All the values in the table below come from calculations, not measurements: r2SCAN in the unnamed code was used to work out the work function and density of states near the Fermi level of 15 films with (100) faces that contain germanium. These calculations start from crystal structures that had been relaxed with another method, namely PBEsol.

```
crystal             crystal structure                    film  work function (eV)  DOS within 0.2 eV of the Fermi level (states/eV per atom)
Hf3Ge2(100)                    P4/mbm                   7.1 Å                3.91                                                       1.00
TiSiGe(100)                      Fdd2                   3.7 Å                3.95                                                       0.53
ThCu2Ge2(100)                  I4/mmm                   8.3 Å                4.09                                                       0.46
ZrTiSi2Ge2(100)                    C2                   4.4 Å                4.15                                                       0.53
Ti2Si3Ge(100)                      C2                   6.3 Å                4.25                                                       0.58
WGeSn(100)                       C2/m                  13.0 Å                4.50                                                       0.56
CoGe(100)                        C2/m                  11.4 Å                4.51                                                       0.62
NiPdSiGe(100)                  Pmn2_1                   6.9 Å                4.63                                                       0.41
Si2Ge4Sn3C(100)                  Imm2                   6.0 Å                4.71                                                       0.24
NiPd2IrGe2(100)                P4/nmm                   5.6 Å                4.80                                                       0.51
NiPdGe(100)                    Pmn2_1                   7.8 Å                4.81                                                       0.59
Ni3Pd5Ir2Ge10(100)                  –  9 Å, Ir at the surface                4.81                                                       0.46
CoNiSiGe(100)                    P2_1                   9.0 Å                4.81                                                       0.59
NiPdGe2(100)                   Pmn2_1                   3.5 Å                4.99                                                       0.60
Si2GeC(100)                    Pmn2_1                   5.1 Å                4.99                                                       0.41
```

Of the crystals in the table, Hf3Ge2(100) has the highest density of states near the Fermi level, at 1.00 states/eV per atom, and Si2Ge4Sn3C(100) has the lowest, at 0.24 states/eV per atom. There is no clear link between the density of states near the Fermi level and the work function among these crystals.